## Results for crystals of space group C222 that contain oxygen: lattice parameter a and lattice parameter b

In the table that follows, 15 crystals of space group C222 that contain oxygen are listed together with their lattice parameter a and lattice parameter b. These values were not measured but calculated, with SevenNet-l3i5 in SevenNet.

```
crystal    a (Å)    b (Å)
TiC2O6     4.297   8.9828
Zr2HfTiO8  5.622  10.5434
Hf3TiO8    5.593  10.3877
ZrHfV2O8   5.514  10.2659
Ti2SnO6    5.799  10.3856
NbSi2O6    5.031  10.0193
TiSn2O6    6.092  10.2491
HfTi3O8    5.450   9.9696
TiSi3O8    5.095   8.7358
ZrHf2TiO8  5.609  10.4500
Hf2TiO6    6.112  10.3902
ZrHfGe2O8  5.479  10.2479
Ti3WO8     5.484   9.8537
LaScTa2O8  5.623  11.5904
Zr2GeO6    6.123  10.2774
```

The values of the lattice parameter a spanned the range between TiC2O6, with 4.297 Å, and Zr2GeO6, with 6.123 Å. As a tendency, the lattice parameter a increased along with the lattice parameter b across the table. One exception was Zr2HfTiO8: its lattice parameter b was larger than that of Zr2GeO6 (10.5434 Å against 10.2774 Å), yet its lattice parameter a, 5.622 Å, was smaller than the 6.123 Å of Zr2GeO6.